### Table of in-plane Young's modulus and ionisation energy for sheets that contain lead

Here we compare 10 sheets that contain lead. We calculate their in-plane Young's modulus and ionisation energy with r2SCAN, using VASP 6.6.1.

```
crystal   in-plane Young's modulus (N/m)  ionisation energy (eV)
PbBi2Te4                           73.26                     5.7
PbIF                               46.72                     6.9
PbBi2Se4                           86.03                     6.2
PbTe                               45.43                     4.7
PbBrF                              49.88                     7.5
PbClF                              53.53                     7.6
PbS                                52.59                     4.6
PbPS3                              14.97                     6.3
PbPSe3                             16.11                     5.9
PbPTe3                             14.60                     5.4
```

- PbBi2Se4 has the highest in-plane Young's modulus in the table, 86.03 N/m, and PbPTe3 has the lowest in-plane Young's modulus, 14.60 N/m.
- Here the in-plane Young's modulus gives no clear guide to the ionisation energy.
- On average, the in-plane Young's modulus is 15.23 N/m for the 3 crystals that contain phosphorus and 58.21 N/m for the others.